# Point defects in crystals that contain germanium: substitution energy and maximum gap near the Fermi level

Here, 9 point defects in crystals that contain germanium are listed with their substitution energy and maximum gap near the Fermi level. Each value was computed with PBE in GPAW.

```
crystal    crystal structure                                                               defect  substitution energy (eV)  max. gap near the Fermi level (eV)
SiGe                    Amm2  Ga-doped, −1.2% biaxial strain in the (100) plane, cell of 32 atoms                       0.3                                 0.2
Si2Ge                     Cm                                           As-doped, cell of 36 atoms                       0.5                                 0.3
Hf3Ge3N8                 P-6                                           Bi-doped, cell of 28 atoms                       2.8                                 0.3
Si7Ge5                    Cm                                           Ga-doped, cell of 24 atoms                       0.5                                 0.4
Si4Ge                   R-3m                                           As-doped, cell of 30 atoms                       0.5                                 0.5
Si5Ge3                 P-43m                                           Sb-doped, cell of 64 atoms                       1.0                                 0.6
Si5GeSnC5                 R3                                           In-doped, cell of 24 atoms                       3.3                                 1.0
SrGePbO4          P2_12_12_1                                            N-doped, cell of 28 atoms                       4.8                                 2.2
Mg2SiGeN4                 Pc                                            C-doped, cell of 32 atoms                       3.5                                 2.4
```

In most cases, a higher substitution energy goes with a larger maximum gap near the Fermi level. The trend does not hold for Bi-doped Hf3Ge3N8 and As-doped Si4Ge. Bi-doped Hf3Ge3N8 has a substitution energy of 2.8 eV, while As-doped Si4Ge has 0.5 eV. However, Bi-doped Hf3Ge3N8 has a maximum gap near the Fermi level of 0.3 eV, which is smaller than the 0.5 eV of As-doped Si4Ge. The largest maximum gap near the Fermi level in the table belongs to C-doped Mg2SiGeN4 (2.4 eV). The smallest maximum gap near the Fermi level belongs to Ga-doped SiGe (0.2 eV). All defects here carry no charge. The energies refer to atoms exchanged with the pure elements.